**Table of electron affinity and band gap for films that contain arsenic**

The following table gathers 10 films that contain arsenic, together with their electron affinity and band gap as calculated at the PBE level in GPAW 26.7.0.

\begin{tabular}{lrrrr}
\hline
crystal & crystal structure & film & electron affinity (eV) & band gap (eV) \\
\hline
Al3Ga2Sb3As2(010) & Cm & 6.4 Å & 4.76 & 0.2 \\
Ga3BiAs2(100) & I-4m2 & 8.5 Å & 4.03 & 0.3 \\
B6As2PN3(10-10) & P31m & 8.9 Å & 4.14 & 0.4 \\
In2SbAs(110) & – & 9 Å, Sb at the surface & 3.92 & 0.6 \\
InAuAsCl(100) & Pmn2\_1 & 8.1 Å & 4.92 & 0.6 \\
Tl2Ag2AsCl(100) & Pmn2\_1 & 6.9 Å & 3.63 & 0.9 \\
NaMgAs(001) & P4/nmm & 7.2 Å & 1.98 & 1.0 \\
Al2GaIn2As5(010) & Cm & 4.2 Å & 3.62 & 1.7 \\
Al3SbAs2(11-20) & P3m1 & 4.2 Å & 3.69 & 1.8 \\
AlGa2As2P(010) & Imm2 & 4.0 Å & 3.36 & 1.9 \\
\hline
\end{tabular}

If you plot the electron affinity against the band gap, most points follow a falling trend, so a larger band gap usually means a smaller electron affinity. You can see an exception in InAuAsCl(100) and Ga3BiAs2(100): InAuAsCl(100) has the larger band gap of the two, 0.6 eV compared with 0.3 eV, and still its electron affinity (4.92 eV) is larger than that of Ga3BiAs2(100) (4.03 eV). The electron affinity ranges from 1.98 eV for NaMgAs(001) up to 4.92 eV for InAuAsCl(100).